### Crystals that contain phosphorus: calculated volume per atom and formation energy

For 8 crystals that contain phosphorus, the volume per atom and formation energy were calculated with PBE+D3 using CP2K, and the results are collected in the following table. Of the quantities in the table, the mean atomic mass is the one that follows from the formula rather than from a calculation.

<table>
<tr><th>crystal</th><th>structure</th><th>mean atomic mass (u)</th><th>volume per atom (Å³)</th><th>formation energy (eV/atom)</th></tr>
<tr><td>In2PN</td><td>P-4m2</td><td>69</td><td>20.7</td><td>0.005</td></tr>
<tr><td>GaIn4Sb3AsP</td><td>Cm</td><td>100</td><td>31.1</td><td>-0.183</td></tr>
<tr><td>Al2In4Sb3P3</td><td>P3m1</td><td>81</td><td>28.8</td><td>-0.198</td></tr>
<tr><td>Al2SbAs2P</td><td>Cm</td><td>59</td><td>25.5</td><td>-0.202</td></tr>
<tr><td>In3AsP2</td><td>Cm</td><td>80</td><td>27.1</td><td>-0.250</td></tr>
<tr><td>Ga6As3P2N</td><td>P31m</td><td>60</td><td>20.2</td><td>-0.329</td></tr>
<tr><td>AlGaPN</td><td>P3m1</td><td>35</td><td>15.8</td><td>-0.437</td></tr>
<tr><td>SrPbPI</td><td>Pmm2</td><td>113</td><td>44.3</td><td>-0.713</td></tr>
</table>

The mean atomic mass and the formation energy do not appear to be related in any consistent way for these crystals. Taking the 4 crystals that contain indium as one group, their mean formation energy comes to -0.157 eV/atom, against -0.420 eV/atom for all other crystals in the table. At 0.005 eV/atom, the formation energy of In2PN is highest among these crystals, and at -0.713 eV/atom, that of SrPbPI is lowest.